Point defects in crystals that contain tin: change in volume per atom, substitution energy and distance to the site's neighbours

Listed are 15 point defects in crystals that contain tin and their change in volume per atom, substitution energy and distance to the site's neighbours. The calculations used SevenNet-l3i5+D3(BJ) and were carried out in SevenNet.

```
crystal     crystal structure                                                                defect  change in volume (%)  substitution energy (eV)  mean distance to neighbours (Å)
SiSn3O8                  Cmmm                                            Cl-doped, cell of 24 atoms                 8.519                     3.256                           2.3874
Si3Ge2SnN8                 C2                                            Ga-doped, cell of 28 atoms                 2.277                     2.951                           1.9182
GeSnO4                P-42_1m                                            Bi-doped, cell of 24 atoms                 3.177                     2.808                           2.1768
Zn4GeSnO8               F-43m                                            Bi-doped, cell of 28 atoms                 6.826                     1.957                           2.3280
ZrSnO4                  P-3m1                                            Cl-doped, cell of 24 atoms                 8.824                     1.654                           2.6156
Si2SnC3                  Imm2                                             B-doped, cell of 30 atoms                 0.857                     0.632                           1.9912
ZrSnS4                  P-3m1                                            Se-doped, cell of 36 atoms                 0.728                     0.291                           2.6991
SnSiO4                   Cmmm                                             F-doped, cell of 24 atoms                 5.600                    -0.193                           2.2061
GaCo3SnS2                R-3m                                            Al-doped, cell of 28 atoms                -0.367                    -0.438                           2.6115
Cu2ZnSnSe4                I-4                                            Ga-doped, cell of 32 atoms                -1.611                    -0.445                           2.4436
Cu2ZnSnS4               I-42m                                            Mn-doped, cell of 32 atoms                 1.332                    -0.511                           2.3635
Sn2SeS3                  R-3m                                            Br-doped, cell of 24 atoms                 1.563                    -0.905                           2.8899
PtSnSeS3                   Pm                                             V-doped, cell of 24 atoms                -3.674                    -0.949                           2.4097
GeSnSe3S                 P3m1  Ta-doped, −1.6% biaxial strain in the (0001) plane, cell of 24 atoms                -1.136                    -1.817                           2.5362
Si5SnC6                    Cm                                            Al-doped, cell of 48 atoms                -1.349                    -2.018                           1.9822
```

The change in volume per atom ranges from -3.674 % for V-doped PtSnSeS3 to 8.824 % for Cl-doped ZrSnO4. There is a broad trend in the table. A higher substitution energy tends to go with a larger change in volume per atom, though not in every case. Not every crystal fits. Ga-doped Si3Ge2SnN8 has the higher substitution energy (2.951 eV, against 1.654 eV for Cl-doped ZrSnO4) but the smaller change in volume per atom (2.277 %, against 8.824 %). Likewise, Se-doped ZrSnS4 has a higher substitution energy than Br-doped Sn2SeS3 (0.291 eV against -0.905 eV), while its change in volume per atom is smaller (0.728 % against 1.563 %). Splitting the table helps here. The 5 crystals that contain oxygen have a mean change in volume per atom of 6.589 %, the others one of -0.138 %. The defects carry no charge. Atoms removed or added are exchanged with the pure elements.